# Density, elastic constant C12 and transverse speed of sound of crystals that contain molybdenum

For 9 crystals that contain molybdenum, we calculated the density, elastic constant C12 and transverse speed of sound. The calculations used EAM and were carried out in LAMMPS.

| crystal | structure | density (g/cm³) | C12 (GPa) | transverse speed of sound (km/s) |
|---|---|---|---|---|
| FeMo7 | Im-3m | 9.938 | 153 | 3.42 |
| AlMo2 | fluorite | 6.508 | 121 | 2.18 |
| Ta5Mo3 | R32 | 14.270 | 152 | 2.40 |
| CoMo2 | I4/mcm | 9.696 | 193 | 3.62 |
| TiPtMo2 | P4_2/mmc | 11.029 | 124 | 2.67 |
| TiTaAlMo | F-43m | 8.338 | 121 | 2.23 |
| WMo | CsCl type | 14.611 | 199 | 3.07 |
| TiTaMo | P3m1 | 10.507 | 117 | 2.59 |
| AgMo3 | Pm-3n | 9.911 | 154 | 3.38 |

As a rule, the transverse speed of sound is higher where the elastic constant C12 is higher. Compare WMo with FeMo7. The elastic constant C12 is 199 GPa for WMo and 153 GPa for FeMo7. The transverse speed of sound is 3.07 km/s for WMo and 3.42 km/s for FeMo7. So WMo has the higher elastic constant C12 but the lower transverse speed of sound. Of all the crystals here, CoMo2 has the highest transverse speed of sound, at 3.62 km/s. AlMo2 has the lowest, at 2.18 km/s.